For 14 crystals that contain boron, the table gives the elastic constant C13, elastic constant C33, mean nearest-neighbour distance and minimum optical phonon frequency as calculated with PET-OMAD-S in UPET 0.3.1.

<table>
<tr><th>crystal</th><th>C13 (GPa)</th><th>C33 (GPa)</th><th>mean nearest-neighbour distance (Å)</th><th>min. optical phonon at Γ (cm⁻¹)</th></tr>
<tr><td>Ga2BP3 (I-4m2)</td><td>70</td><td>176.8</td><td>2.19</td><td>95</td></tr>
<tr><td>InBAs2 (R3m)</td><td>52</td><td>178.7</td><td>2.23</td><td>59</td></tr>
<tr><td>In4BSb4As (R-3m)</td><td>51</td><td>72.9</td><td>2.80</td><td>-52</td></tr>
<tr><td>ScAlBN3 (P3m1)</td><td>107</td><td>473.1</td><td>1.76</td><td>41</td></tr>
<tr><td>YCo2B2 (I4/mmm)</td><td>85</td><td>198.0</td><td>2.16</td><td>161</td></tr>
<tr><td>AlBSb2 (R3m)</td><td>36</td><td>161.5</td><td>2.38</td><td>69</td></tr>
<tr><td>GaInB2N4 (R3m)</td><td>112</td><td>590.9</td><td>1.69</td><td>86</td></tr>
<tr><td>Ge2B13 (R-3m)</td><td>12</td><td>283.3</td><td>1.80</td><td>-186</td></tr>
<tr><td>Sc6AlB2Sb (P4/mmm)</td><td>27</td><td>193.3</td><td>2.48</td><td>102</td></tr>
<tr><td>WMoB4 (R-3m)</td><td>178</td><td>630.4</td><td>1.93</td><td>103</td></tr>
<tr><td>B5As2P3 (R3m)</td><td>53</td><td>338.0</td><td>1.97</td><td>95</td></tr>
<tr><td>In2BSb2P (P3m1)</td><td>42</td><td>131.9</td><td>2.42</td><td>35</td></tr>
<tr><td>WB (I4_1/amd)</td><td>217</td><td>508.4</td><td>2.10</td><td>118</td></tr>
<tr><td>GaB2SbN2 (P3m1)</td><td>73</td><td>333.0</td><td>1.68</td><td>69</td></tr>
</table>

Crystals with a larger mean nearest-neighbour distance tend to have a lower elastic constant C33. Compared with GaB2SbN2, WMoB4 has the larger mean nearest-neighbour distance (1.93 Å against 1.68 Å), yet its elastic constant C33 is higher, at 630.4 GPa against 333.0 GPa. The mean nearest-neighbour distance ranges from 1.68 Å for GaB2SbN2 to 2.80 Å for In4BSb4As.

Negative frequencies in the table denote imaginary modes, indicating that the structure is not stable in this form.